We consider 10 crystals that contain aluminium. Their elastic constant C13, estimated Vickers hardness, Poisson's ratio and maximum zone-centre phonon frequency without LO shift were calculated at the PBEsol level with GPAW 26.7.0 and are listed in the table.

```
crystal,structure,C13 (GPa),estimated Vickers hardness (GPa),Poisson's ratio,"max. phonon at Γ, no LO shift (cm⁻¹)"
Al3PN2,I-4m2,125,11,0.2934,646.2
Al2InSbAs2,I-4m2,46,5,0.2783,352.3
Al4As3P,I-42m,57,6,0.2720,404.1
AlIn2AsN2,I-4m2,98,4,0.3803,551.0
Al2GaSbAs2,I-4m2,48,5,0.2677,364.9
Al2InSbP2,I-4m2,52,5,0.2794,396.1
Al2SbAs,P3m1,31,5,0.2767,354.3
InAlSb2,P3m1,27,4,0.2824,302.6
Al4SbAs2P,I-42m,53,6,0.2729,408.4
Al3SbAs2,P3m1,35,5,0.2706,368.5
```

The maximum zone-centre phonon frequency without LO shift ranges from 302.6 cm⁻¹ for InAlSb2 to 646.2 cm⁻¹ for Al3PN2. Crystals with a higher maximum zone-centre phonon frequency without LO shift tend to have a higher elastic constant C13 as well, although the trend is not strict. Compared with Al2InSbAs2, Al2SbAs has a higher maximum zone-centre phonon frequency without LO shift (354.3 cm⁻¹ versus 352.3 cm⁻¹) but an elastic constant C13 that is lower (31 GPa versus 46 GPa), contrary to the general tendency.